Crystals of four elements: mean nearest-neighbour distance and formation energy

Using PET-OMAD-S in UPET 0.3.1, the mean nearest-neighbour distance and formation energy were calculated for 13 crystals of four elements, and these values make up the table below.

| crystal | structure | mean nearest-neighbour distance (Å) | formation energy (eV/atom) |
|---|---|---|---|
| Lu2ZrS2N2 | P-6m2 | 2.3989 | −1.4700 |
| MgZn3Se2S2 | C2 | 2.3699 | −0.8791 |
| Hf2TaNbC4 | Imm2 | 2.2417 | −0.8695 |
| YGeSbS4 | I-4m2 | 2.7017 | −0.8617 |
| Al2Ag2Se3S | C2 | 2.3741 | −0.6142 |
| Al2GaAsP2 | P3m1 | 2.3763 | −0.4735 |
| Ti2TaMoSi4 | Pmm2 | 2.6067 | −0.4642 |
| MgInTe2I | P2/m | 2.8694 | −0.4441 |
| ScGeBiTe4 | I-4m2 | 2.9038 | −0.4070 |
| AlGeAsSe | P4/mmm | 2.6577 | −0.2495 |
| CuAgAs2S2 | Pmn2_1 | 2.3006 | −0.1105 |
| Ag2HgSiTe4 | I-42m | 2.6327 | −0.0475 |
| Au4BN2Cl | P4/mmm | 1.9932 | 0.4954 |

Comparing the mean nearest-neighbour distance with the formation energy, no clear relation between the two can be seen for these crystals. The mean nearest-neighbour distance ranges from 1.9932 Å for Au4BN2Cl, which has the smallest mean nearest-neighbour distance, up to 2.9038 Å for ScGeBiTe4, which has the largest mean nearest-neighbour distance.

This type of calculation does not reveal whether each of these crystals can be made, and some of them have only been proposed on paper.